Outward shift of the neighbours, defect formation energy and maximum shift of a host atom of point defects in crystals that contain titanium

The outward shift of the neighbours, defect formation energy and maximum shift of a host atom of 10 point defects in crystals that contain titanium are listed in the table below. All values were calculated at the MACE-MPA-0+D3(BJ) level with MACE.

| crystal | crystal structure | defect | mean outward shift of neighbours (Å) | defect formation energy (eV) | max. shift of a host atom (Å) |
|---|---|---|---|---|---|
| TiSi3O8 | Cmmm | Ti-on-Si antisite (site 2 of 2), cell of 24 atoms | 0.11 | -0.42 | 0.162 |
| ZrTi3O8 | Cmmm | Zr-on-Ti antisite (site 2 of 2), cell of 24 atoms | 0.10 | -0.66 | 0.138 |
| Hf3TiO8 | I-42m | O vacancy (3-fold site), cell of 23 atoms | 0.14 | 5.36 | 0.292 |
| ZrTiO4 | I-4m2 | Ti-on-Zr antisite, +1.6% biaxial strain in the (001) plane, cell of 30 atoms | -0.11 | 0.94 | 0.126 |
| HfTiCl8 | P2 | Cl vacancy (site 3 of 4), cell of 29 atoms | 0.48 | 2.16 | 0.640 |
| SrTiO3 | cubic perovskite | Ti-on-Sr antisite, cell of 35 atoms | -0.03 | 4.80 | 0.065 |
| Ba3Ti2SnO9 | Cmm2 | O vacancy (next to 1 Sn and 1 Ti), cell of 29 atoms | 0.00 | 4.28 | 0.221 |
| Zr2HfTiO8 | I-4 | Zr vacancy (8-fold site), cell of 23 atoms | 0.20 | 16.07 | 0.349 |
| MgTi2CdO6 | R3 | Cd-on-Ti antisite (site 1 of 2), cell of 40 atoms | 0.22 | 8.96 | 0.295 |
| TiSnS4 | Imma | Sn vacancy, cell of 35 atoms | 0.33 | 4.15 | 0.879 |

Of all entries, the Sn vacancy in TiSnS4 shows the largest maximum shift of a host atom (0.879 Å) and the Ti-on-Sr antisite in SrTiO3 the smallest (0.065 Å). A tendency for the outward shift of the neighbours to be larger in crystals whose maximum shift of a host atom is larger can be seen in the table. An exception is found for the Ti-on-Zr antisite in ZrTiO4 and the Ti-on-Sr antisite in SrTiO3. The maximum shift of a host atom of the Ti-on-Zr antisite in ZrTiO4 is larger (0.126 Å against 0.065 Å), yet its outward shift of the neighbours is smaller (-0.11 Å against -0.03 Å).